Calculated density, formation energy and lattice parameter a of crystals of space group I-42m

For each of 12 crystals of space group I-42m, density, formation energy and lattice parameter a are given. These were obtained with PBEsol+D3, run in SIESTA 5.4.2.

| crystal | density (g/cm³) | formation energy (eV/atom) | a (Å) |
|---|---|---|---|
| B4Sb3As | 5.95 | 0.268 | 5.13 |
| Cu2HgSiS4 | 5.39 | -0.501 | 5.41 |
| CdCu2SnS4 | 4.92 | -0.499 | 5.53 |
| Li2CdSnS4 | 3.57 | -0.977 | 5.62 |
| KLaSn2O6 | 6.34 | -2.242 | 5.66 |
| CdAg2SnS4 | 5.11 | -0.424 | 5.67 |
| Mg2AlCuSe4 | 4.02 | -0.877 | 5.73 |
| Cu2HgSiSe4 | 6.30 | -0.211 | 5.73 |
| Ga4Sb3As | 5.51 | -0.167 | 6.01 |
| Al4Sb3As | 4.13 | -0.186 | 6.04 |
| K6ZnCdH10 | 2.31 | -0.339 | 7.37 |
| AlGaTl2Se4 | 6.79 | -0.684 | 7.94 |

The formation energy and the lattice parameter a vary independently of each other in this set, as far as can be seen. A mean lattice parameter a of 6.57 Å is found for the 3 crystals that contain aluminium, against 5.79 Å for the rest. Of all entries, AlGaTl2Se4 has the largest lattice parameter a (7.94 Å) and B4Sb3As the smallest (5.13 Å). Down one group of the periodic table, the lattice parameter a shows no steady trend: B4Sb3As 5.13 Å, Al4Sb3As 6.04 Å, Ga4Sb3As 6.01 Å.